# Table of density of states near the Fermi level and defect formation energy for carbon vacancies

Each of the 10 carbon vacancies in the table was calculated with PBEsol in Quantum ESPRESSO, and the columns give the density of states near the Fermi level and defect formation energy that came out.

```
crystal   crystal structure                                               defect  DOS within 0.4 eV of the Fermi level (states/eV per atom)  defect formation energy (eV)
Hf2CN                  R-3m                          C vacancy, cell of 31 atoms                                                       0.24                         1.724
ZrTa2C3               P-3m1  C vacancy (next to 3 Ta and 3 Zr), cell of 23 atoms                                                       0.31                         1.136
Ti3CN2               I4/mmm                          C vacancy, cell of 29 atoms                                                       0.38                         0.992
Nb2CN                  R-3m                          C vacancy, cell of 27 atoms                                                       0.37                         0.969
LaNi2B2C             I4/mmm                          C vacancy, cell of 29 atoms                                                       0.44                         0.937
Cr2GaC             P6_3/mmc                          C vacancy, cell of 31 atoms                                                       0.81                         0.896
ZrTa7C8              I4/mmm            C vacancy (site 3 of 4), cell of 31 atoms                                                       0.33                         0.769
ZrHfCN                 P3m1                          C vacancy, cell of 35 atoms                                                       0.29                         0.643
TaNb2CN2               Immm                          C vacancy, cell of 29 atoms                                                       0.41                         0.540
WSiC2                  P3m1            C vacancy (next to 4 W), cell of 31 atoms                                                       0.30                         0.042
```

The defect formation energy does not follow the density of states near the Fermi level in any clear way across these crystals.

The defects are neutral, and their energies refer to atoms exchanged with the pure elements.